The table lists elastic constant C44, lattice parameter a and Poisson's ratio for 6 crystals with the antifluorite structure. All values were calculated with AM05 in VASP.

```
crystal  C44 (GPa)   a (Å)  Poisson's ratio
Mg2Si         46.5  6.3275             0.18
Mg2Ge         43.0  6.3778             0.18
Mg2Sn         29.8  6.7699             0.24
Mg2Pb         22.0  6.8756             0.27
K2O            7.8  6.4038             0.30
Rb2O           3.5  6.7748             0.34
```

The elastic constant C44 ranges from 3.5 GPa for Rb2O to 46.5 GPa for Mg2Si. Crystals with a higher elastic constant C44 mostly have a lower Poisson's ratio.